Calculated effective hole mass and band gap for crystals that contain indium

We calculated the effective hole mass and band gap of 11 crystals that contain indium with PBEsol, using Quantum ESPRESSO 7.5. The results are listed below. These calculations start from structures relaxed with PBE. The column for mean atomic mass comes from the formula, not from the calculations.

| crystal | structure | hole mass (mₑ) | band gap (eV) | mean atomic mass (u) |
|---|---|---|---|---|
| Al3InO6 | R3 | 2.22 | 3.4 | 29.18 |
| AlInCu2O4 | P2/m | 1.17 | 0.9 | 41.61 |
| InBN2 | P3m1 | 0.34 | 0.7 | 38.41 |
| ScAl2InN4 | P1 | 0.99 | 2.2 | 33.72 |
| InBN2 | R3m | 0.30 | 0.8 | 38.41 |
| GaInP2 | P-4m2 | 0.13 | 0.7 | 61.62 |
| Al3In3WO12 | R3 | 6.09 | 2.6 | 42.17 |
| ScAlInN3 | Cm | 0.62 | 1.7 | 38.13 |
| AlInS3 | P6_3/mmc | 0.73 | 0.9 | 47.60 |
| GaIn2BP4 | P-4m2 | 0.15 | 0.4 | 54.26 |
| Al3GaIn2N6 | P31m | 0.46 | 1.4 | 38.70 |

There is a tendency for the band gap to be larger when the effective hole mass is larger. AlInCu2O4 and ScAlInN3 run counter to this tendency. The effective hole mass of AlInCu2O4 (1.17 mₑ) exceeds that of ScAlInN3 (0.62 mₑ), whereas the band gap of AlInCu2O4 (0.9 eV) is smaller than that of ScAlInN3 (1.7 eV). Al3In3WO12 has the largest effective hole mass in the table, 6.09 mₑ, and GaInP2 has the smallest effective hole mass, 0.13 mₑ. The mean effective hole mass is 3.16 mₑ among the 3 crystals that contain oxygen and 0.47 mₑ among the rest.

Expect band gaps from PBEsol to be smaller than measured band gaps in most cases.